Calculated elastic constant C33, elastic constant C12 and shear modulus of crystals that contain cadmium

The table lists the elastic constant C33, elastic constant C12 and shear modulus of 19 crystals that contain cadmium, calculated with PET-OMat-S in UPET.

| crystal | C33 (GPa) | C12 (GPa) | shear modulus (GPa) |
|---|---|---|---|
| CdNi2Cu2Ge (P-6m2) | 244 | 142.65 | 24.3 |
| CdS (wurtzite) | 86 | 44.07 | 17.4 |
| HgCdTe2 (P-4m2) | 43 | 16.21 | 13.6 |
| MgCdSnS3 (P3m1) | 107 | 42.67 | 29.4 |
| MgCd2HgS4 (P3m1) | 84 | 44.96 | 17.1 |
| Mg4Cd4Se3S5 (R3m) | 81 | 41.83 | 16.8 |
| Cd2Ni6HgPb3 (P-6m2) | 158 | 75.17 | 39.0 |
| Mg3CdO4 (P-4m2) | 134 | 47.66 | 39.3 |
| CdCu2HgS4 (P3m1) | 117 | 49.98 | 14.9 |
| Cd7HgSe8 (P3m1) | 74 | 36.78 | 15.7 |
| Cd5Te2S3 (I-4m2) | 54 | 25.06 | 15.5 |
| ZnCdHg2S4 (P3m1) | 102 | 42.65 | 19.1 |
| Cd3CoAgPt3 (P4mm) | 150 | 90.34 | 37.6 |
| CdCoIrSi (P4mm) | 224 | 99.04 | 73.2 |
| ZnCd5Te4Se2 (P3m1) | 68 | 30.52 | 14.8 |
| Be4CdTe5 (I-4m2) | 84 | 17.86 | 30.1 |
| Zn2CdHgS4 (P3m1) | 110 | 43.55 | 22.5 |
| AlCd2AgO4 (I-42m) | 104 | 97.34 | 23.0 |
| CdHgS2 (R3m) | 85 | 39.50 | 17.2 |

The shear modulus and the elastic constant C33 tend to increase together: crystals with a higher shear modulus mostly have a higher elastic constant C33. Be4CdTe5 has a higher shear modulus than CdCu2HgS4 (30.1 GPa against 14.9 GPa), but its elastic constant C33 is lower (84 GPa against 117 GPa). Mg3CdO4 and CdNi2Cu2Ge form another exception. Although Mg3CdO4 has a higher shear modulus than CdNi2Cu2Ge (39.3 GPa and 24.3 GPa), the elastic constant C33 of Mg3CdO4 (134 GPa) is lower than that of CdNi2Cu2Ge (244 GPa). The shear modulus ranges from 13.6 GPa for HgCdTe2 to 73.2 GPa for CdCoIrSi.